# A table of distance to the site's neighbours and change in volume per atom for arsenic-doped crystals

For 9 arsenic-doped crystals, the distance to the site's neighbours and change in volume per atom were calculated with PBE. The calculations were done in GPAW 26.7.0. The table shows the results.

```
crystal	crystal structure	defect	mean distance to neighbours (Å)	change in volume (%)
SiGe3	P-3m1	As-doped, cell of 32 atoms	2.5504	1.34
Cd5HgTe3S3	P3m1	As-doped, cell of 36 atoms	2.6049	-1.42
CoGe	P2_13	As-doped, cell of 32 atoms	2.6736	0.26
Ti4GeC3	P-43m	As-doped, cell of 32 atoms	2.4342	-0.04
AlP	zinc blende	As-doped, cell of 32 atoms	2.4564	0.73
Si7C	P-43m	As-doped, cell of 32 atoms	2.5019	4.00
VCoSi	half-Heusler	As-doped, cell of 24 atoms	2.3691	0.62
BP	wurtzite	As-doped, cell of 36 atoms	2.0508	0.94
W3Si5Ge	Fmm2	As-doped, cell of 27 atoms	2.6867	0.97
```

Knowing the change in volume per atom of a crystal in this table does not help much to guess its distance to the site's neighbours. Among these crystals, the change in volume per atom is largest for As-doped Si7C, with 4.00 %. It is smallest for As-doped Cd5HgTe3S3, with -1.42 %.